### Calculated density, lattice parameter a and electronic permittivity of crystals of space group R-3m that contain oxygen

Using r2SCAN+D3(BJ) in the unnamed plane-wave code, the density, lattice parameter a and electronic permittivity were calculated for 6 crystals of space group R-3m that contain oxygen, and these values make up the table below. The column for mean atomic mass follows from the formula alone and is therefore not a calculated result.

| crystal | density (g/cm³) | a (Å) | mean atomic mass (u) | electronic relative permittivity |
|---|---|---|---|---|
| ScAuO2 | 8.336 | 3.22 | 68 | 6.7 |
| CuScO2 | 4.640 | 3.20 | 35 | 5.5 |
| AlGaAg2O4 | 6.880 | 2.92 | 47 | 5.4 |
| AlAgO2 | 6.366 | 2.87 | 42 | 5.3 |
| Cs2O | 4.768 | 4.16 | 94 | 4.1 |
| LiScO2 | 2.824 | 3.18 | 21 | 3.5 |

At 6.7, the electronic permittivity of ScAuO2 is the highest in the table, whereas LiScO2 has the lowest electronic permittivity, with 3.5. The density and the electronic permittivity appear to be linked, since a higher density generally comes with a higher electronic permittivity in this set. An example that breaks the trend is AlAgO2, whose density of 6.366 g/cm³ is higher than the 4.640 g/cm³ of CuScO2, but whose electronic permittivity of 5.3 is lower than the 5.5 of CuScO2.